For 7 crystals that contain indium, the table gives the density of states near the Fermi level and Fermi velocity as calculated with LDA in FLEUR MaX-R8.1. Before these calculations, the structures had been relaxed with another method, PBE. The mean atomic mass follows from the chemical formula alone and did not need any calculation.

<table>
<tr><th>crystal</th><th>structure</th><th>DOS within 0.2 eV of the Fermi level (states/eV per atom)</th><th>mean Fermi velocity (×10⁵ m/s)</th><th>mean atomic mass (u)</th></tr>
<tr><td>ZrMnInAu</td><td>P4mm</td><td>0.9</td><td>2.9</td><td>114.49</td></tr>
<tr><td>InBi</td><td>NiAs type</td><td>0.7</td><td>7.7</td><td>161.90</td></tr>
<tr><td>InBi</td><td>R-3m</td><td>0.6</td><td>10.5</td><td>161.90</td></tr>
<tr><td>In2Tl</td><td>P6/mmm</td><td>0.5</td><td>10.0</td><td>144.67</td></tr>
<tr><td>In2PCl</td><td>R-3m</td><td>0.4</td><td>5.3</td><td>74.02</td></tr>
<tr><td>InAg</td><td>C2/m</td><td>0.3</td><td>11.8</td><td>111.34</td></tr>
<tr><td>Li2LuIn</td><td>Heusler</td><td>0.2</td><td>3.9</td><td>75.92</td></tr>
</table>

The density of states near the Fermi level ranges from 0.2 states/eV per atom for Li2LuIn to 0.9 states/eV per atom for ZrMnInAu. A higher density of states near the Fermi level mostly goes with a higher mean atomic mass in this table. The tendency does not hold for ZrMnInAu and InBi (R-3m): ZrMnInAu has the higher density of states near the Fermi level, 0.9 states/eV per atom against 0.6 states/eV per atom, but a lower mean atomic mass, 114.49 u against 161.90 u.